The table lists the mean nearest-neighbour distance and formation energy of 10 crystals of space group C2/m, calculated with MACE-MPA-0 in MACE 0.3.16.

```
crystal	mean nearest-neighbour distance (Å)	formation energy (eV/atom)
ZrO2	2.0308	-3.4779
Lu4TiSe4O4	2.3104	-2.7440
GaInSiO4	1.8677	-1.8963
Hf5Ti3N8	2.2083	-1.7875
In2O3	2.1164	-1.6665
Ba2LaAg5O6	2.3645	-1.4447
Nb2S5	2.3315	-0.5912
Fe7Co	2.4791	-0.0113
MgSc	3.1533	0.0004
Co5Pd2	2.4833	0.0537
```

In most cases, the crystal with the higher formation energy also has the larger mean nearest-neighbour distance. In2O3 and Lu4TiSe4O4 go against this. In2O3 has the higher formation energy (-1.6665 eV/atom against -2.7440 eV/atom), yet its mean nearest-neighbour distance is smaller: 2.1164 Å against 2.3104 Å. Of all entries, Co5Pd2 has the highest formation energy and ZrO2 the lowest: 0.0537 eV/atom and -3.4779 eV/atom.